**Crystals that contain aluminium with their computed band gaps**

We calculated the band gaps for 9 crystals that contain aluminium using SCAN in VASP, and the results are gathered in the table. The geometries used here come from an earlier relaxation with HSE06, not with the method that produced the tabulated values. No calculation is behind the mean atomic mass. It is fixed by the composition given in the formula.

```json
[
  {"crystal": "BaTiAl2O6", "structure": "R32", "band gap (eV)": 1.99, "mean atomic mass (u)": 33.52},
  {"crystal": "BaZrAl2O6", "structure": "R32", "band gap (eV)": 3.60, "mean atomic mass (u)": 37.85},
  {"crystal": "ScAlIn2O6", "structure": "C2/m", "band gap (eV)": 2.17, "mean atomic mass (u)": 39.76},
  {"crystal": "La2ScAlO6", "structure": "C2/m", "band gap (eV)": 4.54, "mean atomic mass (u)": 44.58},
  {"crystal": "Lu2ScAlO6", "structure": "C2/m", "band gap (eV)": 4.42, "mean atomic mass (u)": 51.79},
  {"crystal": "Sc3AlGa4As8", "structure": "Pm", "band gap (eV)": 0.91, "mean atomic mass (u)": 65.01},
  {"crystal": "Al5Ga3Sb4As4", "structure": "Cm", "band gap (eV)": 0.32, "mean atomic mass (u)": 70.68},
  {"crystal": "Al5Ga2InSb4As4", "structure": "P1", "band gap (eV)": 0.29, "mean atomic mass (u)": 73.49},
  {"crystal": "AlGa3Ag4Te8", "structure": "C2", "band gap (eV)": 0.66, "mean atomic mass (u)": 105.53}
]
```

As a rough rule in this set, the higher the mean atomic mass, the smaller the band gap, with some pairs breaking the pattern. The trend does not hold for La2ScAlO6 compared with BaTiAl2O6. Although La2ScAlO6 has the higher mean atomic mass, 44.58 u against 33.52 u, its band gap of 4.54 eV is larger than the 1.99 eV of BaTiAl2O6. At 4.54 eV, La2ScAlO6 tops the table in band gap, while Al5Ga2InSb4As4 sits at the bottom with 0.29 eV. Averaged over the 5 crystals that contain oxygen, the band gap is 3.34 eV, compared with 0.55 eV for the rest.